# Calculated lattice parameter a, Fermi velocity and formation energy for crystals of the NiAs type

The numbers below are calculated, not measured. They give lattice parameter a, Fermi velocity and formation energy for 9 crystals of the NiAs type, from LDA runs in VASP. I didn't calculate the mean atomic mass. It's taken from the formula of each crystal.

| crystal | a (Å) | mean Fermi velocity (×10⁵ m/s) | formation energy (eV/atom) | mean atomic mass (u) |
|---|---|---|---|---|
| SmTe | 4.3928 | 0.268 | −1.595 | 139.0 |
| CoBi | 3.9542 | 4.608 | 0.123 | 134.0 |
| CoSb | 3.7963 | 5.364 | −0.268 | 90.3 |
| LuSe | 3.7350 | 4.206 | −1.694 | 127.0 |
| CoAs | 3.4896 | 5.008 | −0.392 | 66.9 |
| HfSe | 3.3929 | 5.071 | −1.249 | 128.7 |
| CoP | 3.3107 | 5.285 | −0.680 | 45.0 |
| BAs | 3.1934 | 11.439 | 0.946 | 42.9 |
| TiO | 2.7981 | 2.101 | −2.929 | 31.9 |

Of all these crystals, BAs has the highest Fermi velocity and SmTe the lowest. The values are 11.439 ×10⁵ m/s and 0.268 ×10⁵ m/s. If you sort by formation energy, the Fermi velocity mostly rises along with it. A higher formation energy tends to mean a higher Fermi velocity. CoBi and CoP go against this. CoBi has the higher formation energy of the two (0.123 eV/atom against −0.680 eV/atom), but its Fermi velocity is lower: 4.608 ×10⁵ m/s against 5.285 ×10⁵ m/s. In CoP 5.285 ×10⁵ m/s, CoAs 5.008 ×10⁵ m/s, CoSb 5.364 ×10⁵ m/s, CoBi 4.608 ×10⁵ m/s, one element is replaced by the next one down its group. The Fermi velocity goes up at some steps and down at others.